## A table of point defects in crystals that contain tungsten and their outward shift of the neighbours and maximum shift of a host atom

LAMMPS was used to compute the outward shift of the neighbours and maximum shift of a host atom of 17 point defects in crystals that contain tungsten with EAM. The table collects the results.

```
crystal  crystal structure                                                                        defect  mean outward shift of neighbours (Å)  max. shift of a host atom (Å)
WMo                 P4/mmm  Mo-on-W antisite, +0.75% biaxial strain in the (001) plane, cell of 32 atoms                                   0.0                          0.005
WMo3                P4/mmm                                            Mo-on-W antisite, cell of 32 atoms                                   0.0                          0.006
TiW              CsCl type                                            W-on-Ti antisite, cell of 32 atoms                                   0.0                          0.019
TaW3                 Fm-3m                                            W-on-Ta antisite, cell of 32 atoms                                   0.0                          0.025
Ta2W                P4/mmm                             W-on-Ta antisite (next to 8 Ta), cell of 24 atoms                                   0.0                          0.036
ZrW2           cubic Laves                                            Zr-on-W antisite, cell of 24 atoms                                   0.0                          0.042
Ta7W                 Im-3m                                            Ta-on-W antisite, cell of 32 atoms                                   0.0                          0.043
ReW3                 Pm-3n                                            Re-on-W antisite, cell of 32 atoms                                   0.0                          0.043
WMo8                I4/mmm                           Mo vacancy (next to 6 Mo and 2 W), cell of 26 atoms                                   0.0                          0.050
TaW6Mo                R-3m                                                  Mo vacancy, cell of 31 atoms                                  −0.1                          0.064
W2Mo3                 C2/m                                    Mo vacancy (site 1 of 2), cell of 24 atoms                                  −0.1                          0.074
W3Mo                  P2/m                                                  Mo vacancy, cell of 31 atoms                                  −0.1                          0.077
Pt6WMo2               C2/m                          Pt vacancy (next to 5 Mo and 7 Pt), cell of 26 atoms                                  −0.1                          0.085
W3Mo5                 Pmmm                            W vacancy (next to 6 Mo and 2 W), cell of 31 atoms                                  −0.1                          0.086
TaW2                  Fmmm         Ta vacancy, −1.2% biaxial strain in the (001) plane, cell of 35 atoms                                   0.0                          0.102
TaCoW2               F-43m                                                  Ta vacancy, cell of 31 atoms                                  −0.1                          0.120
TiW2                  Cmmm                                     W vacancy (site 3 of 3), cell of 35 atoms                                  −0.1                          0.146
```

As a rule, the outward shift of the neighbours goes down as the maximum shift of a host atom goes up. It is a tendency, not a law. The tendency does not hold for the Ta vacancy in TaW2 and the Mo vacancy in TaW6Mo. With 0.102 Å against 0.064 Å, the Ta vacancy in TaW2 has the larger maximum shift of a host atom, but with 0.0 Å against −0.1 Å, its outward shift of the neighbours is larger. The W vacancy in TiW2 has the largest maximum shift of a host atom in the table, at 0.146 Å. The Mo-on-W antisite in WMo has the smallest, at 0.005 Å.